This memo collects calculated work function and net spin moment per atom for 14 films with (110) faces that contain nickel. The calculations were run with PBEsol in VASP 6.6.1.

| crystal | crystal structure | film | work function (eV) | net moment per atom (μB) |
|---|---|---|---|---|
| MnNiSb(110) | half-Heusler | 6.2 Å | 4.46 | 1.322 |
| MnFeNi(110) | I4mm | 5.2 Å | 4.50 | 2.314 |
| FeNi(110) | P4/mmm | 3.5 Å | 4.72 | 1.780 |
| FeNi4Pt(110) | – | 8 Å, Fe at the surface | 4.76 | 0.991 |
| MnFe2Ni3(110) | Pmmm | 4.0 Å | 4.77 | 1.919 |
| Fe2CoNi2(110) | I4mm | 5.2 Å | 4.80 | 1.731 |
| MnCoNiPd(110) | Pmm2 | 6.4 Å | 4.86 | 1.626 |
| CoNi(110) | P4/mmm | 10.3 Å | 4.89 | 1.210 |
| Al6Ni5Cu4Ru5(110) | – | 10 Å, Cu at the surface | 4.96 | 0.022 |
| Al6Co4Ni5Ru5(110) | – | 10 Å, Co at the surface | 5.06 | 0.463 |
| FeCoNi2(110) | Pmmm | 4.0 Å | 5.10 | 1.437 |
| FeNi2Pt(110) | Imma | 8.5 Å | 5.28 | 1.158 |
| CoNi2Pt3(110) | P4/mmm | 7.5 Å | 5.33 | 0.693 |
| NiCuO4(110) | Imma | 4.0 Å | 6.80 | 0.167 |

The work function and the net spin moment per atom mostly move in opposite directions. A crystal with a larger work function usually has a smaller net spin moment per atom. Compare MnFe2Ni3(110) and MnNiSb(110): the work function is larger for MnFe2Ni3(110) (4.77 eV as opposed to 4.46 eV), yet the net spin moment per atom of MnFe2Ni3(110) is larger, at 1.919 μB against 1.322 μB. A further exception appears for FeCoNi2(110) and FeNi4Pt(110). Although the work function of FeCoNi2(110) (5.10 eV) is larger than that of FeNi4Pt(110) (4.76 eV), the net spin moment per atom of FeCoNi2(110), 1.437 μB, is larger than the 0.991 μB found for FeNi4Pt(110).